We ran PET-MAD-S 1.6 calculations in UPET for 15 crystals of space group P3m1 that contain sulfur and report their shear modulus, Poisson's ratio, elastic constant C13 and elastic constant C12 in the following table.

```
crystal     shear modulus (GPa)  Poisson's ratio  C13 (GPa)  C12 (GPa)
Cd8Te4SeS3                   12            0.374         32         37
Hg3TeSeS                     13            0.365         31         34
Hg4TeSeS2                    14            0.363         33         39
Hg6Se5S                      14            0.363         33         41
CdHgSeS                      15            0.372         38         45
Cd2HgTeS2                    15            0.358         33         37
MgCd3Se2S2                   17            0.359         38         45
MgCu3Se2S2                   17            0.390         58         63
Cu6TeSeS4                    18            0.400         69         72
Mg4TeS3                      19            0.336         36         40
Pb3TeSeS                     23            0.286         37         27
SnPb2TeS2                    24            0.292         39         31
MgZnSeS                      24            0.321         36         47
Zn4TeSeS2                    30            0.295         36         45
Nb4CS3                       90            0.286        142        110
```

The shear modulus and the elastic constant C13 broadly follow each other in this table: where one is higher, the other is mostly higher. An example that does not fit is Zn4TeSeS2, whose shear modulus (30 GPa) is higher than that of MgCu3Se2S2 (17 GPa), although its elastic constant C13 (36 GPa) is lower than that of MgCu3Se2S2 (58 GPa). The elastic constant C13 ranges from 31 GPa for Hg3TeSeS to 142 GPa for Nb4CS3.